How sheets that contain selenium compare in ionisation energy, band gap and electron affinity

For 6 sheets that contain selenium, we calculate the ionisation energy, band gap and electron affinity with LDA, running the calculations in GPAW 26.7.0 with local orbitals, and collect the results in the table below. The structures come from an earlier relaxation with r2SCAN+D3(BJ).

<table>
<tr><th>crystal</th><th>form</th><th>ionisation energy (eV)</th><th>band gap (eV)</th><th>electron affinity (eV)</th></tr>
<tr><td>WMoSe4</td><td>2 layers</td><td>5.34</td><td>1.2</td><td>4.113</td></tr>
<tr><td>Ga4TeSe3</td><td>2 layers</td><td>5.42</td><td>1.2</td><td>4.258</td></tr>
<tr><td>GaIn3Se3S</td><td>2 layers</td><td>5.71</td><td>1.0</td><td>4.755</td></tr>
<tr><td>Hf2Se3S</td><td>single layer</td><td>5.83</td><td>0.5</td><td>5.351</td></tr>
<tr><td>ZrHfSe3S</td><td>2 layers</td><td>5.86</td><td>0.3</td><td>5.552</td></tr>
<tr><td>MoSeS</td><td>single layer</td><td>5.88</td><td>1.6</td><td>4.306</td></tr>
</table>

Sort the crystals by electron affinity, and their band gaps mostly run the other way. Compare MoSeS with WMoSe4. The electron affinity is larger for MoSeS, 4.306 eV against 4.113 eV, and still the band gap of MoSeS is larger: 1.6 eV against 1.2 eV.